This table reports calculated net spin moment per atom and work function for 9 films that contain nickel. The calculations were made with r2SCAN in VASP 6.6.1. Before these calculations, I relaxed the crystal structures with PBEsol.

\begin{tabular}{lrrrr}
\hline
crystal & crystal structure & film & net moment per atom (μB) & work function (eV) \\
\hline
CoNi2(0001) & – & 12 Å, Ni at the surface & 1.11 & 4.722 \\
FeNiPt(11-20) & P3m1 & 4.0 Å & 1.50 & 4.519 \\
MnFeNiPd(110) & P4mm & 5.7 Å & 2.08 & 4.449 \\
CoNi6(100) & C2/m & 14.9 Å & 0.88 & 4.632 \\
Fe3Ni2(10-11) & R-3m & 9.9 Å & 2.04 & 4.413 \\
Fe3NiP2(100) & Pmn2\_1 & 3.5 Å & 1.31 & 4.501 \\
MnNiSb(110) & half-Heusler & 4.1 Å & 1.37 & 4.444 \\
NiCu(11-20) & WC type & 7.4 Å & 0.23 & 4.380 \\
NiCu2(100) & Immm & 3.7 Å & 0.21 & 4.442 \\
\hline
\end{tabular}

Sorting the crystals by net spin moment per atom does not bring their work functions into any recognizable pattern. CoNi2(0001) has the largest work function in the table, at 4.722 eV, while NiCu(11-20) has the smallest, at 4.380 eV.